# The Poisson's ratio and volume per atom of crystals that contain oxygen

Calculations with HSE06 in the unnamed code give the Poisson's ratio and volume per atom of the 13 crystals that contain oxygen listed below. No calculation enters the mean atomic mass, which is fixed by the formula of each crystal.

<table>
<tr><th>crystal</th><th>structure</th><th>Poisson's ratio</th><th>mean atomic mass (u)</th><th>volume per atom (Å³)</th></tr>
<tr><td>TiO2</td><td>Fd-3m</td><td>0.4124</td><td>26.6</td><td>23.9</td></tr>
<tr><td>Ti2N2O</td><td>Cmc2_1</td><td>0.3662</td><td>27.9</td><td>16.2</td></tr>
<tr><td>Ti3GeN4O2</td><td>P1</td><td>0.3434</td><td>30.4</td><td>15.8</td></tr>
<tr><td>MgZnO2</td><td>P3m1</td><td>0.3368</td><td>30.4</td><td>11.9</td></tr>
<tr><td>BaO</td><td>NiAs type</td><td>0.3239</td><td>76.7</td><td>20.4</td></tr>
<tr><td>Sc2TaNbO8</td><td>P2</td><td>0.3189</td><td>41.0</td><td>11.6</td></tr>
<tr><td>CaYFe2O5</td><td>P4/mmm</td><td>0.3176</td><td>35.6</td><td>12.1</td></tr>
<tr><td>MgSb2O6</td><td>C2/m</td><td>0.3053</td><td>40.4</td><td>12.3</td></tr>
<tr><td>BaSrO2</td><td>P-6m2</td><td>0.3003</td><td>64.2</td><td>18.6</td></tr>
<tr><td>HfSnO4</td><td>Cmmm</td><td>0.2921</td><td>60.2</td><td>12.3</td></tr>
<tr><td>Y3InO</td><td>Pm-3m</td><td>0.2596</td><td>79.5</td><td>21.7</td></tr>
<tr><td>BaCaAlRuO6</td><td>F-43m</td><td>0.2532</td><td>40.1</td><td>11.5</td></tr>
<tr><td>La3InO</td><td>Pm-3m</td><td>0.2492</td><td>109.5</td><td>26.2</td></tr>
</table>

The highest Poisson's ratio belongs to TiO2 (0.4124), the lowest Poisson's ratio to La3InO (0.2492). Crystals with a higher mean atomic mass mostly have a lower Poisson's ratio. The tendency does not hold for BaO and BaCaAlRuO6. The mean atomic mass of BaO is higher (76.7 u against 40.1 u), but its Poisson's ratio is higher (0.3239 against 0.2532). The 3 crystals that contain titanium have a mean Poisson's ratio of 0.3740, the others one of 0.2957.